### Calculated distance to the site's neighbours and change in volume per atom for point defects in crystals that contain indium

The table lists distance to the site's neighbours and change in volume per atom for 10 point defects in crystals that contain indium. All values were calculated with PET-MAD-S 1.6 in UPET 0.3.1.

| crystal | crystal structure | defect | mean distance to neighbours (Å) | change in volume (%) |
|---|---|---|---|---|
| InCuSe2 | I-42d | 12.5% Pb | 2.891 | 4.35 |
| In2CS | P3m1 | As-doped, cell of 36 atoms | 2.597 | 2.95 |
| In3AgP2Se2 | P-4m2 | Te-doped, cell of 32 atoms | 2.855 | 2.39 |
| Ti4AlInC2 | P-6m2 | S-doped, cell of 32 atoms | 2.286 | 1.81 |
| Zr3InN2 | P6_3/mmc | B-doped, cell of 36 atoms | 2.320 | 1.10 |
| Sc3InN | Pm-3m | 25% Pb | 3.171 | 0.28 |
| InAs | I-4m2 | 6.25% Cd, −3% biaxial strain in the (001) plane | 2.602 | -0.07 |
| In3Sb2P | P3m1 | Cd-doped, cell of 24 atoms | 2.697 | -0.63 |
| InAgS2 | I-42d | 12.5% Zn | 2.393 | -1.10 |
| AlIn5Sb6 | Pmm2 | Si-doped, cell of 24 atoms | 2.552 | -2.24 |

Of all crystals in the table, InCuSe2 with 12.5% Pb has the largest change in volume per atom, with 4.35 %. Si-doped AlIn5Sb6 has the smallest, with -2.24 %. In this table, the distance to the site's neighbours and the change in volume per atom show no clear relation. As-doped In2CS and InAs with 6.25% Cd stand close together in distance to the site's neighbours, at 2.597 Å and 2.602 Å. In change in volume per atom they are clearly apart, at 2.95 % and -0.07 %.